Calculated surface energy and band gap of films with (111) faces that contain chlorine

Calculations with PBEsol, carried out in Quantum ESPRESSO 7.5, give the surface energy and band gap of the 7 films with (111) faces that contain chlorine listed below.

```
crystal        crystal structure    film  surface energy (J/m²)  band gap (eV)
K2MoCl6(111)               Fm-3m   5.6 Å                   0.07            0.0
CaCl2(111)              fluorite  15.3 Å                   0.19            4.9
Rb2WCl6(111)               Fm-3m   5.7 Å                   0.08            0.0
Cs2SnCl6(111)              Fm-3m  17.9 Å                   0.07            2.7
Cs2GeCl6(111)              Fm-3m  17.7 Å                   0.07            2.2
BaCl2(111)              fluorite  12.5 Å                   0.20            5.4
SrCl2(111)              fluorite   8.0 Å                   0.21            5.3
```

On the whole, a larger band gap goes with a higher surface energy in this table. For Cs2SnCl6(111) and Rb2WCl6(111) the tendency does not hold. With 2.7 eV, the band gap of Cs2SnCl6(111) is larger than the 0.0 eV of Rb2WCl6(111), yet its surface energy, 0.07 J/m², is lower than 0.08 J/m².